## A table of surface energy and mean nearest-neighbour distance for films with (110) faces that contain nitrogen

In this section we turn to 16 films with (110) faces that contain nitrogen, whose surface energy and mean nearest-neighbour distance were calculated with PET-MAD-S 1.6 using UPET and are set out in the table below.

```
crystal         crystal structure    film  surface energy (J/m²)  mean nearest-neighbour distance (Å)
Zr2CN(110)                 P4/mmm   6.9 Å                  1.696                                 2.27
InN(110)                rock salt  11.5 Å                  1.825                                 2.27
Sc2CN(110)                 P4/mmm  11.5 Å                  1.445                                 2.24
YN(110)                 rock salt   6.9 Å                  2.202                                 2.23
Zr2HfN3(110)               I4/mmm   6.8 Å                  1.450                                 2.22
ZrHfN2(110)                P4/mmm   9.1 Å                  1.393                                 2.20
Hf4TiN5(110)               I4/mmm   6.7 Å                  1.429                                 2.17
HfTiCN(110)                P4/mmm   4.4 Å                  1.820                                 2.14
Sc3AlInN5(110)               I4mm   6.7 Å                  1.164                                 2.12
ZrTi2N3(110)               I4/mmm   4.4 Å                  1.506                                 2.10
HfTi2N3(110)               I4/mmm   8.7 Å                  1.368                                 2.07
GaAlN2(110)                P4/mmm  16.6 Å                  1.257                                 2.05
Ta2V3CN4(110)              I4/mmm   8.4 Å                  1.032                                 2.03
InAlN2(110)                 I-42d  10.0 Å                  1.935                                 1.92
V2N(110)                 I4_1/amd   7.0 Å                  3.191                                 1.90
Ge2N2O(110)                  Imm2   8.8 Å                  1.752                                 1.76
```

InAlN2(110), with a mean nearest-neighbour distance of 1.92 Å, and V2N(110), with 1.90 Å, are hardly to be told apart by this measure, but their surface energies, 1.935 J/m² and 3.191 J/m², are clearly different. If one sets the surface energy against the mean nearest-neighbour distance, no consistent pattern emerges for these crystals.